Crystals with the fluorite structure and their calculated volume per atom and density

We calculate the volume per atom and density of 13 crystals with the fluorite structure with rev-vdW-DF2, using VASP, and collect the values in the table below. The formula fixes the mean atomic mass, so this column does not depend on the calculations.

```
crystal  mean atomic mass (u)  volume per atom (Å³)  density (g/cm³)
CO2                      14.7                   7.5              3.3
MnCl2                    41.9                  20.8              3.3
FeCl2                    42.2                  19.3              3.6
TiH2                     16.6                   7.1              3.9
NiCl2                    43.2                  18.4              3.9
CoCl2                    43.3                  18.4              3.9
GeF2                     36.9                  13.8              4.4
CuN2                     30.5                   9.1              5.6
HgCl2                    90.5                  24.2              6.2
HfSi2                    78.2                  20.2              6.4
MoO2                     42.6                  10.0              7.1
SnO2                     50.2                  11.1              7.5
AuPd2                   136.6                  19.1             11.9
```

The table shows a general tendency for the mean atomic mass to increase along with the volume per atom, although not in every case. MnCl2 and SnO2 go against this tendency: MnCl2 has the larger volume per atom (20.8 Å³ against 11.1 Å³), yet its mean atomic mass is lower (41.9 u against 50.2 u).

Another exception appears with FeCl2 and CoCl2. The volume per atom of FeCl2 is larger, 19.3 Å³ compared with 18.4 Å³ for CoCl2, but its mean atomic mass (42.2 u) is lower than that of CoCl2 (43.3 u). The mean volume per atom is 20.2 Å³ among the 5 crystals that contain chlorine and 12.2 Å³ among the others.